### Worked example: work function, density of states near the Fermi level and surface energy of films with (111) faces

In this example, 17 films with (111) faces are compared. Their work function, density of states near the Fermi level and surface energy were calculated with PBE, using SIESTA 5.4.2.

```
crystal     crystal structure    film  work function (eV)  DOS within 0.2 eV of the Fermi level (states/eV per atom)  surface energy (J/m²)
Ni(111)                   fcc  12.2 Å                4.77                                                        1.8                    2.3
Ru(111)                   fcc   8.7 Å                4.68                                                        1.7                    2.6
LuGa3(111)         Cu3Au type   7.3 Å                3.84                                                        0.5                    1.0
Au(111)                   fcc  16.8 Å                5.03                                                        0.3                    1.0
NbRu3(111)         Cu3Au type  11.2 Å                4.35                                                        1.2                    2.4
Ni3Pt(111)         Cu3Au type   4.2 Å                4.92                                                        1.9                    2.1
Co(111)                   fcc  10.2 Å                4.90                                                        1.1                    2.3
Fe3Ni(111)         Cu3Au type   6.2 Å                4.62                                                        1.3                    2.4
Fe3Pt(111)         Cu3Au type   4.3 Å                4.66                                                        1.1                    2.1
In2Pt(111)       antifluorite  18.7 Å                3.87                                                        0.5                    0.8
Al3Ni(111)         Cu3Au type   6.7 Å                3.97                                                        0.5                    0.8
Ir(111)                   fcc  11.2 Å                5.11                                                        1.2                    2.6
LaIn3(111)         Cu3Au type   8.3 Å                3.29                                                        0.8                    0.7
Ti2Ni(111)       antifluorite  16.9 Å                2.35                                                        1.8                    1.5
Ag(111)                   fcc  12.0 Å                4.30                                                        0.3                    0.9
La3In(111)         Cu3Au type  11.7 Å                2.39                                                        1.3                    0.8
Ti(111)                   fcc  14.2 Å                3.88                                                        1.9                    2.0
```

In general, the work function tends to be larger where the surface energy is higher. This is a tendency, not a strict rule. The trend does not hold everywhere. Compared with Au(111), NbRu3(111) has a higher surface energy (2.4 J/m² against 1.0 J/m²), but its work function is smaller (4.35 eV against 5.03 eV). Another exception is seen when Ti2Ni(111) is compared with Al3Ni(111). Although the surface energy of Ti2Ni(111) is higher (1.5 J/m² versus 0.8 J/m²), the work function of Ti2Ni(111) is smaller, with 2.35 eV against 3.97 eV. The smallest work function in this set, 2.35 eV, belongs to Ti2Ni(111), and the largest work function, 5.11 eV, belongs to Ir(111).